Here are 11 sheets that contain gallium with their interlayer binding energy, mean nearest-neighbour distance and layer spacing, calculated with PBE+D3(BJ) using VASP.

```
crystal,form,binding energy of the two layers (J/m²),mean nearest-neighbour distance (Å),layer spacing (Å)
GaSe,"parallel, Se over Se",0.20,2.461,8.59
GaSbTeSe2,"parallel, Se over Se",0.44,2.763,9.46
GaInO2,"turned 180°, O over O",0.21,2.043,7.36
GaTe,"turned 180°, Te over Te",0.19,2.561,9.10
GaCBr,"parallel, Br over C",0.29,2.073,10.19
ScGaS3,"parallel, S over S",0.23,2.339,9.57
GaS,"parallel, S over Ga",0.29,2.342,7.70
GaInTeSe,"turned 180°, Se over In",0.30,2.638,8.42
Ga2SeS,"turned 180°, Se over Ga",0.29,2.410,7.88
GaInSeS,"parallel, S over Se",0.19,2.507,8.71
GaInSe2,"parallel, Se over Se",0.19,2.572,8.87
```

I can't see any clear relation between the interlayer binding energy and the mean nearest-neighbour distance in this table. Taking the 3 crystals that contain tellurium, the mean interlayer binding energy is 0.31 J/m², against 0.24 J/m² for the rest.